## Table of formation energy and mean nearest-neighbour distance for crystals that contain iridium

Calculations with PET-OMat-S in UPET 0.3.1 gave the formation energy and mean nearest-neighbour distance of the 7 crystals that contain iridium shown below.

| crystal | formation energy (eV/atom) | mean nearest-neighbour distance (Å) |
|---|---|---|
| KMnIrAs2 (I-4m2) | −0.41 | 2.653 |
| NiIrSi4 (C2/m) | −0.44 | 2.380 |
| PdIr4 (C2/m) | 0.05 | 2.704 |
| Ag2AuIr (Pmm2) | 0.26 | 2.812 |
| Ir4SiGe3 (Pm) | −0.41 | 2.476 |
| Co3Ir (P6_3/mmc) | 0.02 | 2.518 |
| Co2NiIrAs2 (P-62m) | −0.04 | 2.362 |

Of all entries, Ag2AuIr has the highest formation energy, at 0.26 eV/atom. NiIrSi4 has the lowest, at −0.44 eV/atom. Crystals with a larger mean nearest-neighbour distance tend to have a higher formation energy as well. The trend does not hold for KMnIrAs2 against Co2NiIrAs2. Although KMnIrAs2 has a larger mean nearest-neighbour distance, 2.653 Å compared with 2.362 Å, its formation energy of −0.41 eV/atom is lower than the −0.04 eV/atom of Co2NiIrAs2. The mean nearest-neighbour distance hardly separates NiIrSi4 (2.380 Å) from Co2NiIrAs2 (2.362 Å). Their formation energies, −0.44 eV/atom and −0.04 eV/atom, differ distinctly.